# On the substitution energy, distance to the site's neighbours and change in volume per atom of point defects in crystals that contain tungsten

MACE-MPA-0+D3(BJ) calculations in MACE 0.3.16 give the substitution energy, distance to the site's neighbours and change in volume per atom shown below for 12 point defects in crystals that contain tungsten.

<table>
<tr><th>crystal</th><th>crystal structure</th><th>defect</th><th>substitution energy (eV)</th><th>mean distance to neighbours (Å)</th><th>change in volume (%)</th></tr>
<tr><td>WTeSe</td><td>P6_3mc</td><td>I-doped, cell of 24 atoms</td><td>0.1</td><td>2.7838</td><td>1.232</td></tr>
<tr><td>WTeS</td><td>P-6m2</td><td>I-doped, cell of 24 atoms</td><td>0.3</td><td>2.7443</td><td>1.649</td></tr>
<tr><td>WMo2S6</td><td>Cm</td><td>Bi-doped, cell of 27 atoms</td><td>5.9</td><td>2.6608</td><td>3.200</td></tr>
<tr><td>WS2</td><td>P6_3/mmc</td><td>Y-doped, cell of 24 atoms</td><td>0.5</td><td>2.5941</td><td>4.710</td></tr>
<tr><td>WMoS4</td><td>P-6m2</td><td>As-doped, cell of 24 atoms</td><td>1.7</td><td>2.5517</td><td>0.806</td></tr>
<tr><td>WSe2</td><td>P6_3/mmc</td><td>As-doped, cell of 24 atoms</td><td>1.1</td><td>2.5426</td><td>0.188</td></tr>
<tr><td>WMoSe2S2</td><td>Pm</td><td>As-doped, cell of 24 atoms</td><td>1.1</td><td>2.5365</td><td>-0.880</td></tr>
<tr><td>W2Mo2SeS7</td><td>P3m1</td><td>Cl-doped, cell of 48 atoms</td><td>0.1</td><td>2.5163</td><td>0.402</td></tr>
<tr><td>W4Se7S</td><td>P3m1</td><td>Ta-doped, cell of 36 atoms</td><td>-0.9</td><td>2.5149</td><td>0.480</td></tr>
<tr><td>WMo3S8</td><td>P-6m2</td><td>Nb-doped, cell of 48 atoms</td><td>-0.3</td><td>2.4435</td><td>0.328</td></tr>
<tr><td>WMoSe4</td><td>P-3m1</td><td>P-doped, cell of 36 atoms</td><td>1.1</td><td>2.4025</td><td>-0.518</td></tr>
<tr><td>W2SeS3</td><td>P3m1</td><td>Cr-doped, cell of 24 atoms</td><td>1.2</td><td>2.3348</td><td>-0.504</td></tr>
</table>

With 4.710 %, Y-doped WS2 tops the table in change in volume per atom. At the bottom is As-doped WMoSe2S2, with -0.880 %. Broadly, a crystal with a larger change in volume per atom also has a larger distance to the site's neighbours. Compared with I-doped WTeSe, Y-doped WS2 has a larger change in volume per atom (4.710 %, 1.232 %) and still a smaller distance to the site's neighbours (2.5941 Å, 2.7838 Å). In a further exception, the change in volume per atom of Ta-doped W4Se7S is larger than that of As-doped WSe2, 0.480 % against 0.188 %, while its distance to the site's neighbours is smaller, 2.5149 Å against 2.5426 Å. The 7 crystals that contain selenium have a mean change in volume per atom of 0.057 %, the others one of 2.139 %. These defects carry no charge, and their energies assume atoms exchanged with the pure elements.